## Calculated mean nearest-neighbour distance and surface energy of films that contain aluminium

For 11 films that contain aluminium we calculated the mean nearest-neighbour distance and surface energy with SevenNet-0+D3(BJ), using SevenNet. The results are collected in the table below.

```
crystal,crystal structure,film,mean nearest-neighbour distance (Å),surface energy (J/m²)
AlGaO3(010),Cc,11.2 Å,1.738,1.2
AlGa2N3(11-20),P3m1,7.9 Å,1.877,2.2
AlInCdO4(11-20),R3m,6.7 Å,1.977,1.0
AlN(10-10),wurtzite,13.5 Å,1.848,2.6
Sc4AlN5(100),C2/m,18.2 Å,2.110,3.6
AlIn2SbAs2(010),Imm2,8.7 Å,2.589,0.6
Sc3AlIn2N6(100),C2/m,13.5 Å,2.155,1.0
Al2O3(0001),R-3c,4.4 Å,1.745,2.1
AlGaInP3(010),Cm,5.9 Å,2.367,0.9
Al2GaSb3(010),Imm2,19.6 Å,2.651,0.7
GaAlP2(11-20),P3m1,7.7 Å,2.333,1.0
```

At 2.651 Å, the mean nearest-neighbour distance of Al2GaSb3(010) is the largest in the set. The smallest value, 1.738 Å, belongs to AlGaO3(010). Crystals with a larger mean nearest-neighbour distance generally have a lower surface energy. Sc4AlN5(100) and AlGaO3(010) depart from this pattern: with 2.110 Å against 1.738 Å, Sc4AlN5(100) has the larger mean nearest-neighbour distance, yet its surface energy of 3.6 J/m² is higher than the 1.2 J/m² found for AlGaO3(010).